This table contains calculated values of the density, mean nearest-neighbour distance and net spin moment per atom for 11 crystals of space group P3m1 that contain nitrogen. The calculations were made with PBEsol in VASP 6.6.1.

```
crystal	density (g/cm³)	mean nearest-neighbour distance (Å)	net moment per atom (μB)
Fe2NCl	5.24	1.9644	1.1
MnSnPN	5.65	2.0369	0.5
Ti4WCN4	7.50	2.1170	0.1
EuSiN2	6.42	1.8765	1.7
TaNbCrN3	10.36	2.1150	0.3
CrRu2WN4	10.64	2.0336	0.2
TiWCN	10.65	2.1588	0.1
MnSnAsN	6.14	2.0756	0.7
EuGeN2	6.83	1.9877	1.7
TiNbCrN3	6.90	2.0875	0.4
Zr2Ta3CrN6	11.03	2.1866	0.2
```

A mean net spin moment per atom of 0.1 μB is found for the 3 crystals that contain tungsten, compared with 0.8 μB for the rest. Where the net spin moment per atom is larger, the mean nearest-neighbour distance is usually smaller. An exception is TiNbCrN3: its net spin moment per atom is larger than that of CrRu2WN4 (0.4 μB against 0.2 μB), yet its mean nearest-neighbour distance is larger (2.0875 Å against 2.0336 Å).